For 9 crystals of four elements, we calculated density of states near the Fermi level and mean nearest-neighbour distance with revPBE in the unnamed code. The results are in the table. The column with mean atomic mass needs no calculation. The formula fixes it.

```
crystal              mean atomic mass (u)  DOS within 0.2 eV of the Fermi level (states/eV per atom)  mean nearest-neighbour distance (Å)
Sc2Fe3Ru3C2 (P-4m2)                  58.5                                                      0.943                                 2.14
Sc2Ni3Ru3C2 (P-4m2)                  59.3                                                      0.656                                 2.15
Sc2Co3Ru3C2 (P-4m2)                  59.4                                                      0.578                                 2.13
K4Cd2CS2 (P4/mmm)                    50.8                                                      0.572                                 2.93
Sc2Pd3Ru3C2 (P-4m2)                  73.6                                                      0.558                                 2.24
Ba2PbBiS6 (C2/m)                     88.3                                                      0.551                                 2.82
Sc2Cu3Ru3C2 (P-4m2)                  60.8                                                      0.343                                 2.17
NiPdSiGe (Pmn2_1)                    66.5                                                      0.331                                 2.42
Ba2PbBiO6 (C2/m)                     78.7                                                      0.116                                 2.32
```

The highest density of states near the Fermi level is found for Sc2Fe3Ru3C2 (0.943 states/eV per atom), the lowest density of states near the Fermi level for Ba2PbBiO6 (0.116 states/eV per atom). Crystals with a higher mean atomic mass mostly have a lower density of states near the Fermi level. Not all crystals follow this. Sc2Ni3Ru3C2 has a higher mean atomic mass than K4Cd2CS2, 59.3 u against 50.8 u. Its density of states near the Fermi level, 0.656 states/eV per atom, is still higher than the 0.572 states/eV per atom of K4Cd2CS2. Compare Sc2Fe3Ru3C2 and Sc2Co3Ru3C2. Their mean atomic mass is almost the same, 58.5 u and 59.4 u, but the density of states near the Fermi level differs: 0.943 states/eV per atom against 0.578 states/eV per atom.